Computed mean nearest-neighbour distance and minimum direct gap, crystals of space group Fm-3m

The data set covers 17 crystals of space group Fm-3m. Their mean nearest-neighbour distance and minimum direct gap are computed values, from WC calculations run in GPAW 26.7.0. The column giving mean atomic mass is obtained from each formula and is not an outcome of the calculations.

| crystal | mean nearest-neighbour distance (Å) | mean atomic mass (u) | minimum direct gap (eV) |
|---|---|---|---|
| Rb2TeBr6 | 2.946 | 86.4 | 2.144 |
| Cs2NaYBr6 | 3.010 | 85.7 | 4.182 |
| Rb2SnBr6 | 2.874 | 85.5 | 1.137 |
| Rb2PdBr6 | 2.741 | 84.1 | 0.438 |
| Ba2ZrPbO6 | 2.261 | 66.9 | 2.444 |
| Cs2NaLaCl6 | 2.959 | 64.0 | 4.927 |
| Ba2TiPbO6 | 2.175 | 62.6 | 1.701 |
| K3Sb | 3.632 | 59.8 | 0.862 |
| Cs2NaYCl6 | 2.849 | 59.0 | 5.054 |
| Rb2PdCl6 | 2.579 | 54.5 | 1.207 |
| Cs2NaYF6 | 2.384 | 49.2 | 7.138 |
| K2SnCl6 | 2.684 | 45.5 | 2.399 |
| Sr2ZrTiO6 | 2.138 | 41.0 | 2.442 |
| K2TiCl6 | 2.584 | 37.6 | 2.072 |
| Rb2KScF6 | 2.296 | 36.9 | 6.613 |
| Rb2SiF6 | 2.005 | 34.8 | 7.308 |
| Mg2FeH6 | 1.710 | 12.3 | 1.815 |

Crystals with a higher mean atomic mass generally also have a larger mean nearest-neighbour distance, although the pattern is not without exceptions. The trend does not hold for Ba2ZrPbO6 and K2SnCl6. Although Ba2ZrPbO6 has the higher mean atomic mass of the two (66.9 u versus 45.5 u), its mean nearest-neighbour distance of 2.261 Å is smaller than that of K2SnCl6 (2.684 Å). Although their mean atomic mass is almost identical, 59.8 u for K3Sb and 59.0 u for Cs2NaYCl6, the two differ markedly in mean nearest-neighbour distance: 3.632 Å against 2.849 Å. For Cs2NaYF6 2.384 Å, Cs2NaYCl6 2.849 Å, Cs2NaYBr6 3.010 Å, the mean nearest-neighbour distance increases without interruption as the changing element moves down its group.